Calculated distance to the site's neighbours, maximum gap near the Fermi level and change in volume per atom for point defects in crystals that contain aluminium

The table below covers 16 point defects in crystals that contain aluminium and gives the distance to the site's neighbours, maximum gap near the Fermi level and change in volume per atom of each. PBE calculations in VASP 6.6.1 supply every value.

| crystal | crystal structure | defect | mean distance to neighbours (Å) | max. gap near the Fermi level (eV) | change in volume (%) |
|---|---|---|---|---|---|
| ScAlO3 | Cm | 25% Ti | 1.891 | 3.10 | -1.72 |
| Al5GaP6 | C222 | 20% Si | 2.307 | 1.44 | -2.29 |
| Al2InN3 | Cmc2_1 | 16.7% O | 2.010 | 0.80 | 2.54 |
| GaAlAs2 | P3m1 | Sn-doped, cell of 36 atoms | 2.639 | 0.34 | 1.59 |
| AlGa2As3 | Imm2 | Zn-doped, cell of 30 atoms | 2.469 | 0.68 | -0.25 |
| Al2AsP | P-4m2 | Cd-doped, cell of 32 atoms | 2.587 | 1.13 | 1.29 |
| Al2GaInN4 | Cm | 12.5% Mg | 2.071 | 1.64 | 1.35 |
| Al2GaN3 | P-3m1 | C-doped, cell of 48 atoms | 2.110 | 1.27 | 0.47 |
| Al5InN6 | Cm | O-doped, cell of 36 atoms | 2.044 | 2.16 | 1.12 |
| Al3As2P | I-4m2 | Be-doped, cell of 30 atoms | 2.287 | 1.42 | -1.81 |
| AlN | wurtzite | Pb-doped, −1.5% biaxial strain in the (0001) plane, cell of 36 atoms | 2.234 | 2.08 | 2.36 |
| AlGa3O6 | R3 | 16.7% N | 2.059 | 1.44 | 2.32 |
| ScAlGaN3 | P3m1 | Mg-doped, cell of 24 atoms | 2.205 | 1.67 | -1.05 |
| BaAlSiH | P3m1 | 25% P, +0.5% biaxial strain in the (0001) plane | 2.551 | 0.51 | -0.57 |
| Al3GaSb4 | R3m | Hg-doped, cell of 32 atoms | 2.796 | 0.24 | 0.94 |
| AlGa2N3 | R3 | Si-doped, cell of 24 atoms | 1.788 | 2.19 | 0.71 |

The maximum gap near the Fermi level ranges from 0.24 eV for Hg-doped Al3GaSb4 to 3.10 eV for ScAlO3 with 25% Ti. Crystals with a larger maximum gap near the Fermi level mostly have a smaller distance to the site's neighbours. Compare Pb-doped AlN with Al2InN3 with 16.7% O: Pb-doped AlN has a larger maximum gap near the Fermi level (2.08 eV against 0.80 eV), and still its distance to the site's neighbours is larger (2.234 Å against 2.010 Å).